Table of volume per atom and density for crystals that contain antimony

For 9 crystals that contain antimony, the volume per atom and density were calculated with PBEsol using CP2K and are given below. The mean atomic mass is not a result of the calculations but follows from the chemical formula.

```
crystal,volume per atom (Å³),mean atomic mass (u),density (g/cm³)
Ta4Fe4BiSb3 (P-43m),17.588,126.79,11.970
W3Sb7 (Im-3m),22.625,140.38,10.303
In2Ni3Sb2 (C2/m),18.132,92.75,8.494
GeSb2Te4 (I-4m2),31.910,118.08,6.144
InSb (zinc blende),35.652,118.29,5.509
In2CdSnSb4 (Cm),35.727,118.47,5.507
MgGeSb2 (R-3m),25.734,85.11,5.492
TaSbO5 (I4mm),18.898,54.67,4.804
Al2In2SbAsP2 (Pm),26.063,67.78,4.318
```

Values of density extend from 4.318 g/cm³, calculated for Al2In2SbAsP2, up to 11.970 g/cm³, calculated for Ta4Fe4BiSb3. A general tendency is observed for the density and the mean atomic mass to rise together. An exception is formed by In2Ni3Sb2 and In2CdSnSb4: In2Ni3Sb2 has the higher density (8.494 g/cm³ against 5.507 g/cm³), yet its mean atomic mass is lower (92.75 u against 118.47 u). Because density is determined by mean atomic mass and volume per atom, the heavier atoms of In2CdSnSb4 are outweighed by its larger volume per atom: 35.727 Å³, compared with 18.132 Å³ for In2Ni3Sb2. In2CdSnSb4 is therefore less dense than In2Ni3Sb2.